## Calculated volume per atom and Debye temperature for a set of crystals of space group Cm

Below are PET-OMat-S values of volume per atom and Debye temperature for 20 crystals of space group Cm, obtained with UPET. Unlike the other columns, the mean atomic mass is fixed by the formula alone.

```
crystal,mean atomic mass (u),volume per atom (Å³),elastic Debye temperature (K)
Sr2MgCd3Bi2Sb2,119.8,32.31,163.0
Cd4Te2SeS,102.0,32.01,173.6
Ga3In4Sb4As3,98.6,30.66,227.3
SrCaLiPt,82.4,30.30,178.1
SiGe3Pb2,110.1,29.28,207.9
Sn2Pb3Se3S2,116.0,28.25,165.8
AlInAuAs3,93.9,25.99,134.7
ZnIn2SeS3,67.2,25.65,242.5
BaSrCd4Si4,78.7,23.98,218.6
Al5InAs5P,54.6,23.95,362.8
Si3Ge2Sn,58.0,23.70,372.4
Ge3C,57.5,17.49,400.0
Ga3InAsN3,55.1,15.47,389.9
CoPt3Si4,94.6,14.40,362.7
CoNi2PdSi8,42.3,13.80,374.3
Nb3Co6CuW3,96.0,13.38,411.7
CdCu3O4,45.9,12.74,240.5
CoNi2RhRu,76.1,12.07,454.7
Sc3AlGaN5,30.2,10.66,717.3
MnCoNi2B2,42.1,8.96,553.4
```

Where the Debye temperature is higher, the volume per atom is usually smaller. The trend does not hold for Ge3C and CdCu3O4: with a higher Debye temperature (400.0 K against 240.5 K), Ge3C has a larger volume per atom (17.49 Å³ against 12.74 Å³).